# Computed longitudinal speed of sound and bulk modulus for crystals that contain lithium

This entry gives the calculated longitudinal speed of sound and bulk modulus for 9 crystals that contain lithium, obtained with PBEsol+D3 in SIESTA 5.4.2.

| crystal | longitudinal speed of sound (km/s) | bulk modulus (GPa) |
|---|---|---|
| LiZnAs (half-Heusler) | 4.961 | 62 |
| Li2S (antifluorite) | 7.410 | 47 |
| LiInO2 (R-3m) | 5.460 | 103 |
| LiZnP (half-Heusler) | 6.107 | 71 |
| Li2S (P6_3/mmc) | 6.646 | 41 |
| Li2S (Pnma) | 6.933 | 48 |
| Li2CdSnS4 (I-42m) | 4.310 | 45 |
| LiZnN (half-Heusler) | 6.438 | 105 |
| LiInS2 (R-3m) | 5.179 | 58 |

Of all entries, Li2S (antifluorite) has the highest longitudinal speed of sound (7.410 km/s) and Li2CdSnS4 the lowest longitudinal speed of sound (4.310 km/s). Knowing the longitudinal speed of sound of a crystal here says little about its bulk modulus. The longitudinal speed of sound drops steadily along LiZnN 6.438 km/s, LiZnP 6.107 km/s, LiZnAs 4.961 km/s, where a single element descends its group.